# Computed volume per atom, elastic constant C11, formation energy and bulk modulus across crystals of four elements

Using Quantum ESPRESSO and PBEsol, we calculated the volume per atom, elastic constant C11, formation energy and bulk modulus of 11 crystals of four elements, and the table that follows lists them for each crystal.

```json
[
  {"crystal": "CsKHCl", "structure": "P4mm", "volume per atom (Å³)": 32.560, "C11 (GPa)": 25, "formation energy (eV/atom)": -1.085, "bulk modulus (GPa)": 13.4},
  {"crystal": "Cd2HgSeS2", "structure": "I-4m2", "volume per atom (Å³)": 26.139, "C11 (GPa)": 86, "formation energy (eV/atom)": -0.449, "bulk modulus (GPa)": 57.6},
  {"crystal": "AlCuHg2Se4", "structure": "I-4", "volume per atom (Å³)": 24.762, "C11 (GPa)": 78, "formation energy (eV/atom)": -0.395, "bulk modulus (GPa)": 61.1},
  {"crystal": "MgSiSbN", "structure": "P3m1", "volume per atom (Å³)": 19.553, "C11 (GPa)": 139, "formation energy (eV/atom)": -0.370, "bulk modulus (GPa)": 62.3},
  {"crystal": "LaYBe3As4", "structure": "P-6m2", "volume per atom (Å³)": 22.393, "C11 (GPa)": 127, "formation energy (eV/atom)": -0.506, "bulk modulus (GPa)": 65.1},
  {"crystal": "BeCdSeS", "structure": "R3m", "volume per atom (Å³)": 20.675, "C11 (GPa)": 98, "formation energy (eV/atom)": -0.683, "bulk modulus (GPa)": 66.0},
  {"crystal": "ScAl2InN4", "structure": "P3m1", "volume per atom (Å³)": 12.579, "C11 (GPa)": 266, "formation energy (eV/atom)": -1.099, "bulk modulus (GPa)": 164.7},
  {"crystal": "MgScGaO4", "structure": "R3m", "volume per atom (Å³)": 11.190, "C11 (GPa)": 264, "formation energy (eV/atom)": -2.761, "bulk modulus (GPa)": 166.1},
  {"crystal": "BaGe2PbO6", "structure": "Fm-3m", "volume per atom (Å³)": 11.691, "C11 (GPa)": 272, "formation energy (eV/atom)": -1.825, "bulk modulus (GPa)": 169.0},
  {"crystal": "Zn2InPN4", "structure": "I-4", "volume per atom (Å³)": 11.450, "C11 (GPa)": 247, "formation energy (eV/atom)": -0.387, "bulk modulus (GPa)": 176.9},
  {"crystal": "ScAlGa2O6", "structure": "R-3", "volume per atom (Å³)": 10.253, "C11 (GPa)": 383, "formation energy (eV/atom)": -2.568, "bulk modulus (GPa)": 182.4}
]
```

The elastic constant C11 is highest for ScAlGa2O6, at 383 GPa, and lowest for CsKHCl, at 25 GPa. Crystals with a larger volume per atom tend to have a lower elastic constant C11. Not every pair follows the trend. Compare ScAl2InN4 and Zn2InPN4: the volume per atom is 12.579 Å³ for ScAl2InN4 and 11.450 Å³ for Zn2InPN4, while the elastic constant C11 is 266 GPa and 247 GPa, so here the elastic constant C11 is higher for the crystal whose volume per atom is larger. For the 3 crystals in the table that contain oxygen, the elastic constant C11 averages 306 GPa. The other crystals have a mean elastic constant C11 of 133 GPa.